The following table contains calculated values of the maximum atomic spin moment, volume per atom and formation energy for 13 crystals that contain iron. The calculations were performed in VASP with PBE. The mean atomic mass listed in the table is obtained from the formula and not from the calculations.

```
crystal                max. spin moment of an atom (μB)  volume per atom (Å³)  mean atomic mass (u)  formation energy (eV/atom)
VFeP (Pnma)                                        0.00                  11.4                 45.92                      -0.830
Hf3Fe4Si6 (I4/mmm)                                 0.00                  14.5                 71.34                      -0.566
V4Fe2C (Fd-3m)                                     0.00                  11.4                 46.78                      -0.264
TaFeP (Pnma)                                       0.00                  12.7                 89.26                      -0.854
V5Fe5Si6 (Amm2)                                    1.28                  12.0                 43.90                      -0.476
Ti3Fe3C (Fd-3m)                                    1.63                  12.4                 46.16                      -0.421
Al8Fe3Co2 (I-43m)                                  1.78                  13.1                 38.56                      -0.294
AlFe2Cu5 (Pbam)                                    2.38                  12.3                 57.05                       0.043
Ca2LiFe2 (C2/c)                                    2.41                  22.6                 39.76                       0.361
GaFe2Cu2Ag3 (Pmmm)                                 2.66                  14.7                 79.01                       0.244
FeRh4Ge2Sn (Pbam)                                  2.71                  15.2                 91.43                      -0.258
Fe2Ni3Pd2Ir (Pmm2)                                 3.10                  12.9                 86.60                      -0.006
Mn4Fe3Co4Ni4Cu (I4mm)                              3.30                  11.8                 57.58                      -0.013
```

The data indicate that formation energy and maximum atomic spin moment tend to increase together. A higher formation energy is mostly accompanied by a larger maximum atomic spin moment. This does not hold for Ca2LiFe2 and Mn4Fe3Co4Ni4Cu. The formation energy is 0.361 eV/atom for Ca2LiFe2 and -0.013 eV/atom for Mn4Fe3Co4Ni4Cu, whereas the maximum atomic spin moment is 2.41 μB for Ca2LiFe2 and 3.30 μB for Mn4Fe3Co4Ni4Cu, so that the maximum atomic spin moment of Ca2LiFe2 is smaller. Another case of this kind is found in AlFe2Cu5 and FeRh4Ge2Sn. The formation energy of AlFe2Cu5, 0.043 eV/atom, is higher than that of FeRh4Ge2Sn, -0.258 eV/atom. Nevertheless, the maximum atomic spin moment of AlFe2Cu5 (2.38 μB) is smaller than that of FeRh4Ge2Sn (2.71 μB). A mean maximum atomic spin moment of 0.43 μB is obtained for the 3 crystals that contain vanadium, against 2.00 μB for all others.